Collected here are the net spin moments per atom of 8 crystals that contain silicon, as obtained from PBE calculations in VASP. Before these calculations, all structures were relaxed with PBEsol. Unlike the other columns, the mean atomic mass is not calculated but follows directly from the formula.

```
crystal,structure,net moment per atom (μB),mean atomic mass (u)
Co2WSiO7,Cm,0.55,40.16
CdCu3SiSnO8,R3m,0.21,41.27
Mn2AuSi,P4/mmm,0.00,83.73
CeRu2Si2,I4/mmm,0.11,79.69
V3Ni4Si,Pm,0.25,51.96
CrFe4SiB2,I4/mcm,0.77,40.64
La2MnFeSi2,P-4m2,0.34,74.13
Fe2Si,I4/mmm,0.77,46.59
```

For CdCu3SiSnO8, the mean atomic mass is 41.27 u and the net spin moment per atom is 0.21 μB. For CrFe4SiB2, the mean atomic mass is nearly the same at 40.64 u, while the net spin moment per atom is clearly different at 0.77 μB. In most cases, a crystal with a higher mean atomic mass has a smaller net spin moment per atom.

An exception to the tendency is found in La2MnFeSi2 and CdCu3SiSnO8, where the mean atomic mass is higher for La2MnFeSi2 (74.13 u versus 41.27 u) while the net spin moment per atom of La2MnFeSi2 is larger (0.34 μB versus 0.21 μB). Averaged over the 3 crystals that contain iron, the net spin moment per atom is 0.63 μB. For the remaining crystals the mean is 0.22 μB.